## Band gaps across a set of crystals of 5 elements

What follows is a table of 10 crystals of 5 elements together with their band gaps. The values are not measured but calculated, using LDA as implemented in SIESTA. It should be said that the structures were not relaxed in these calculations but had been relaxed beforehand with PBE. The mean atomic mass in the table is not a result of the calculations but follows directly from the chemical formula.

| crystal | structure | band gap (eV) | mean atomic mass (u) |
|---|---|---|---|
| BaCo2AsPO8 | R3 | 0.00 | 38 |
| Ge6Sn3Te3Se4S2 | Cm | 0.49 | 86 |
| Ca4TaNbAl2O12 | I4/mmm | 1.28 | 34 |
| Al3InAsPN2 | Pm | 0.00 | 41 |
| YSc4GaIn2N8 | Immm | 0.00 | 43 |
| Sr4TaNbAl2O12 | I4/mmm | 0.67 | 44 |
| In4Co3Ni3AgPd | Pm | 0.00 | 86 |
| Ba4TaNbAl2O12 | I4/mmm | 0.48 | 53 |
| BaSrZrNbO6 | P4mm | 0.00 | 51 |
| Ni2PbAs2H2O10 | C2/m | 0.19 | 37 |

The band gap decreases throughout the series Ca4TaNbAl2O12 1.28 eV, Sr4TaNbAl2O12 0.67 eV, Ba4TaNbAl2O12 0.48 eV, in which one element descends its group of the periodic table. No clear connection between the mean atomic mass and the band gap can be made out in this table. A mean band gap of 0.81 eV is found for the 3 crystals that contain tantalum, and of 0.10 eV for the rest.